Each row of the table is one of 6 crystals of space group P2_1 that contain carbon, and the columns give its band gap, mean nearest-neighbour distance and lattice parameter b. The numbers were calculated in the unnamed plane-wave code with rVV10.

| crystal | band gap (eV) | mean nearest-neighbour distance (Å) | b (Å) |
|---|---|---|---|
| H3C8N2O2 | 1.290 | 1.215 | 8.41 |
| TeH6C8 | 1.892 | 1.233 | 6.35 |
| H6SeC8 | 2.301 | 1.219 | 6.10 |
| H6C8S | 2.586 | 1.208 | 5.96 |
| H5C7 | 2.694 | 1.144 | 5.88 |
| H6C8O | 2.683 | 1.181 | 5.85 |

H5C7 has the largest band gap in the table, at 2.694 eV. The smallest band gap belongs to H3C8N2O2, at 1.290 eV. Across the table, a larger band gap tends to go with a smaller lattice parameter b. H5C7 and H6C8O are an example where the tendency fails: the band gap of H5C7 is larger (2.694 eV against 2.683 eV), and still its lattice parameter b, 5.88 Å, is larger than the 5.85 Å found for H6C8O.